The following table holds calculated maximum atomic spin moment, lattice parameter b and mean nearest-neighbour distance for 11 crystals of space group Pmmm that contain platinum. The unnamed code was used with PBE for all of them.

| crystal | max. spin moment of an atom (μB) | b (Å) | mean nearest-neighbour distance (Å) |
|---|---|---|---|
| CoAgPdPt | 2.12 | 3.90 | 2.73 |
| FeNiPdPt | 3.22 | 3.85 | 2.66 |
| MnCoPdPt | 3.52 | 3.84 | 2.69 |
| FeCoNi2Pd2Pt2 | 3.20 | 3.83 | 2.65 |
| CoPdPtRu | 1.91 | 3.81 | 2.69 |
| Fe3Co4Pt5 | 3.08 | 3.80 | 2.62 |
| Co2PdPt | 1.96 | 3.74 | 2.65 |
| Mn2PdPt | 3.71 | 3.68 | 2.71 |
| Ni2PdPt | 0.80 | 3.62 | 2.63 |
| Fe2Ni5Pt | 2.98 | 3.62 | 2.52 |
| Fe5Ni4Pt | 2.75 | 3.60 | 2.49 |

The mean nearest-neighbour distance and the lattice parameter b tend to rise together. There may be exceptions. Compare Mn2PdPt with FeCoNi2Pd2Pt2. Mn2PdPt has a mean nearest-neighbour distance of 2.71 Å, FeCoNi2Pd2Pt2 one of 2.65 Å. Still, Mn2PdPt has a smaller lattice parameter b, with 3.68 Å against 3.83 Å. No crystal in the table has a lattice parameter b above that of CoAgPdPt, which is 3.90 Å. No crystal has one below that of Fe5Ni4Pt, which is 3.60 Å. The mean lattice parameter b is 3.82 Å for the 6 crystals that contain cobalt. It is 3.67 Å for the others.